Bulk modulus, mean nearest-neighbour distance, elastic constant C11 and minimum optical phonon frequency for crystals that contain tungsten

We calculated the bulk modulus, mean nearest-neighbour distance, elastic constant C11 and minimum optical phonon frequency of 7 crystals that contain tungsten at the PET-OMAD-S level with UPET 0.3.1. The values are listed in the table below.

| crystal | bulk modulus (GPa) | mean nearest-neighbour distance (Å) | C11 (GPa) | min. optical phonon at Γ (cm⁻¹) |
|---|---|---|---|---|
| VW3Si7Ge (I4mm) | 202 | 2.56 | 428.9 | 138.47 |
| ZrVWC2 (R3m) | 227 | 2.13 | 402.0 | 103.29 |
| HfWC (P3m1) | 222 | 2.17 | 397.6 | 113.29 |
| Nb2W3 (I4/mmm) | 228 | 2.76 | 351.9 | 96.91 |
| Al5AuW2 (P4/mmm) | 159 | 2.73 | 233.2 | 13.14 |
| Sc3Ga3WO12 (R3) | 144 | 1.93 | 187.1 | 79.92 |
| Ti2NbAl10W3 (P4mm) | 139 | 2.71 | 175.1 | 61.48 |

There is a broad tendency for the elastic constant C11 to increase with the minimum optical phonon frequency: entries with a higher minimum optical phonon frequency mostly show a higher elastic constant C11. A comparison of HfWC and ZrVWC2 runs against this tendency. HfWC has the higher minimum optical phonon frequency of the two (113.29 cm⁻¹ against 103.29 cm⁻¹), while its elastic constant C11 (397.6 GPa) is lower than that of ZrVWC2 (402.0 GPa). The values of minimum optical phonon frequency span the interval between 13.14 cm⁻¹, for Al5AuW2, and 138.47 cm⁻¹, for VW3Si7Ge.